Values of maximum atomic spin moments in crystals that contain manganese

The maximum atomic spin moments in this table rest on calculations with vdW-DF-C09 in SIESTA 5.4.2 and cover 12 crystals that contain manganese. A separate method, PBEsol, supplies the relaxed crystal structures used here. The formula gives the mean atomic mass directly. It is not an outcome of the calculations.

```
crystal     structure  mean atomic mass (u)  max. spin moment of an atom (μB)
MnNi6Pt        P4/mmm                  75.3                             3.033
YNb3Mn3Ge6       P6mm                  74.5                             2.102
TaMnB2           Amm2                  64.4                             1.591
MnBiO3             R3                  62.4                             4.052
Mn3Ga           Fm-3m                  58.6                             1.171
MnCo7          P4/mmm                  58.4                             1.630
MnCoNi6        P4/mmm                  58.3                             3.200
MnFeNi6        P4/mmm                  57.9                             3.187
MnCo2          I4/mcm                  57.6                             1.109
Mn4Al5Co       P4/mmm                  41.4                             2.155
Mn4Al5Ni       P4/mmm                  41.3                             2.146
V2MnCuS7           C2                  40.4                             2.994
```

MnBiO3 shows the largest maximum atomic spin moment in the table, at 4.052 μB, while MnCo2 shows the smallest maximum atomic spin moment, at 1.109 μB. No clear pattern connects the maximum atomic spin moments in this table with the mean atomic masses.